Results for point defects in crystals that contain magnesium: change in volume per atom, maximum gap near the Fermi level and distance to the site's neighbours

This table contains change in volume per atom, maximum gap near the Fermi level and distance to the site's neighbours of 8 point defects in crystals that contain magnesium, computed at the PBEsol level with Quantum ESPRESSO.

| crystal | crystal structure | defect | change in volume (%) | max. gap near the Fermi level (eV) | mean distance to neighbours (Å) |
|---|---|---|---|---|---|
| MgZn5O6 | R3 | 16.7% Cl | 12.095 | 1.3 | 2.442 |
| MgAl2C2 | P-3m1 | 16.7% P | 9.036 | 1.6 | 2.386 |
| Mg3ZnO4 | Pm-3m | Ag-doped, cell of 32 atoms | 2.348 | 1.4 | 2.253 |
| MgO | rock salt | 12.5% Ga | 4.037 | 2.8 | 2.181 |
| Mg2TiO4 | Imma | N-doped, cell of 28 atoms | 1.017 | 1.1 | 2.074 |
| MgF2 | P3_121 | 16.7% O | 3.360 | 4.0 | 1.961 |
| MgZn3O4 | Pm | 16.7% Al | 0.197 | 1.2 | 1.811 |
| MgZnO2 | P3m1 | 25% Al | 0.248 | 1.9 | 1.810 |

The change in volume per atom is largest for MgZn5O6 with 16.7% Cl and smallest for MgZn3O4 with 16.7% Al, with values of 12.095 % and 0.197 % respectively. Where the change in volume per atom is larger, the distance to the site's neighbours is usually larger too. An exception is seen for MgO with 12.5% Ga and Ag-doped Mg3ZnO4: MgO with 12.5% Ga has the larger change in volume per atom of the two (4.037 % against 2.348 %), yet its distance to the site's neighbours is smaller (2.181 Å against 2.253 Å).